Computed Poisson's ratio and bulk modulus for crystals of three elements

Runs in UPET with PET-MAD-S 1.6 gave the Poisson's ratio and bulk modulus of the 16 crystals of three elements listed in the table.

| crystal | structure | Poisson's ratio | bulk modulus (GPa) |
|---|---|---|---|
| K6CdCl8 | Fm-3m | 0.27 | 18 |
| CaLaSn | P6_3/mmc | 0.24 | 45 |
| BeAgSb | P6_3mc | 0.36 | 56 |
| Ga2SbAs | P-4m2 | 0.24 | 56 |
| Ga2In3As5 | Imm2 | 0.27 | 57 |
| Al3Ga2As5 | R3m | 0.25 | 67 |
| Cd2SeS | R-3m | 0.30 | 73 |
| InAgAu | half-Heusler | 0.48 | 77 |
| Cu4SbAs | P4mm | 0.41 | 105 |
| Ti4AlSi3 | I4/mmm | 0.36 | 127 |
| TiWO5 | Pmn2_1 | 0.34 | 142 |
| HfTiN2 | R3m | 0.32 | 187 |
| GeSiC2 | I-42d | 0.17 | 193 |
| ZrNbN2 | P-3m1 | 0.30 | 228 |
| GaBN2 | P3m1 | 0.28 | 256 |
| Ti5C2N3 | R-3m | 0.23 | 259 |

In this table, knowing the bulk modulus of a crystal said little about its Poisson's ratio.